In this exercise we look at 16 crystals that contain cadmium. Their density and band gap were calculated with PBEsol, using the unnamed code, and are listed in the table.

\begin{tabular}{lrrr}
\hline
crystal & structure & density (g/cm³) & band gap (eV) \\
\hline
Cd5HgO6 & C2/m & 9.06 & 0.000 \\
Cd2Hg2TeSe3 & Pm & 6.88 & 0.000 \\
MgCd3Se4 & R-3m & 6.45 & 0.000 \\
CdCu2SnO4 & P-31m & 6.36 & 0.000 \\
SrCd2Sb2 & P-3m1 & 6.24 & 0.000 \\
RbCd4As3 & R-3m & 5.97 & 0.000 \\
CdSiN2 & Pna2\_1 & 5.94 & 1.664 \\
Cd3Te2Se & I-4m2 & 5.80 & 0.480 \\
Cd3Te2Se & P3m1 & 5.79 & 0.215 \\
AlCd2AgTe4 & Amm2 & 5.63 & 0.228 \\
Mg2ZnCd3O6 & Cm & 5.46 & 0.358 \\
CdCu2SiSe4 & Ama2 & 5.44 & 0.000 \\
Cd3Se2S & Cc & 5.42 & 0.629 \\
Mg2Cd2HgSe5 & C2 & 5.26 & 0.936 \\
Cd5Se2S3 & Cm & 5.21 & 0.718 \\
AlGaCd2As2S2 & Pm & 4.72 & 0.858 \\
\hline
\end{tabular}

Take RbCd4As3 (density 5.97 g/cm³, band gap 0.000 eV) and CdSiN2 (density 5.94 g/cm³, band gap 1.664 eV): nearly the same density, but clearly different band gap. On the whole, the band gap is smaller where the density is higher. Compare CdSiN2 with CdCu2SiSe4. The density of CdSiN2 is higher (5.94 g/cm³ against 5.44 g/cm³), while its band gap is larger (1.664 eV against 0.000 eV).

Not all of these crystals are necessarily possible to make, and some exist only on paper. Calculations like these cannot settle that question.